Computed distance to the site's neighbours and maximum gap near the Fermi level for point defects in crystals that contain aluminium

The following table gives the distance to the site's neighbours and maximum gap near the Fermi level for 8 point defects in crystals that contain aluminium. Every entry is the result of a PBEsol calculation performed with Quantum ESPRESSO 7.5.

| crystal | crystal structure | defect | mean distance to neighbours (Å) | max. gap near the Fermi level (eV) |
|---|---|---|---|---|
| Sc3AlN4 | R-3m | 25% S | 2.543 | 0.2 |
| InAlN2 | P3m1 | 12.5% Si | 1.829 | 0.4 |
| AlBPN | R3m | O-doped, cell of 28 atoms | 1.739 | 0.5 |
| ZnAlAsSe | R3m | P-doped, cell of 28 atoms | 2.306 | 1.4 |
| ScAlIn2O6 | R3 | 12.5% Ge | 2.173 | 2.2 |
| GaAl3N4 | P-43m | S-doped, cell of 32 atoms | 2.253 | 2.5 |
| Al5GaN6 | P31m | 6.67% Cd | 2.159 | 3.0 |
| Al3InO6 | R3 | Si-doped, cell of 40 atoms | 1.842 | 3.4 |

I can see no clear relation between maximum gap near the Fermi level and distance to the site's neighbours in this table. No crystal in the table exceeds Sc3AlN4 with 25% S in distance to the site's neighbours (2.543 Å), and none falls below O-doped AlBPN (1.739 Å). If I take only the 3 crystals that contain indium, the mean distance to the site's neighbours comes to 1.948 Å. The remaining crystals give a mean of 2.200 Å.